# Crystals that contain tin: computed minimum direct gaps

We look at 7 crystals that contain tin in this table. The minimum direct gaps were calculated with LDA, using Elk 10.4.9. We did not relax the structures with the same method. That step was done with PBEsol. The mean atomic mass is listed for comparison. It is worked out from the formula alone.

| crystal | structure | mean atomic mass (u) | minimum direct gap (eV) |
|---|---|---|---|
| Si3SnC4 | P3m1 | 31.4 | 2.57 |
| SnSiO4 | Cmmm | 35.1 | 2.04 |
| SnO2 | P4_2/mnm | 50.2 | 0.82 |
| HfSnO4 | P-4m2 | 60.2 | 1.97 |
| HfSnO4 | Cmmm | 60.2 | 2.23 |
| TiNiSn | half-Heusler | 75.1 | 1.18 |
| Ge2SnTe3 | P3m1 | 107.8 | 0.46 |

Compare the mean atomic mass with the minimum direct gap. On the whole, a higher mean atomic mass comes with a smaller minimum direct gap. Take HfSnO4 (P-4m2) and SnO2. The mean atomic mass of HfSnO4 (P-4m2) is higher, 60.2 u against 50.2 u. But its minimum direct gap is larger, 1.97 eV against 0.82 eV. The minimum direct gap spans a range from 0.46 eV for Ge2SnTe3 to 2.57 eV for Si3SnC4.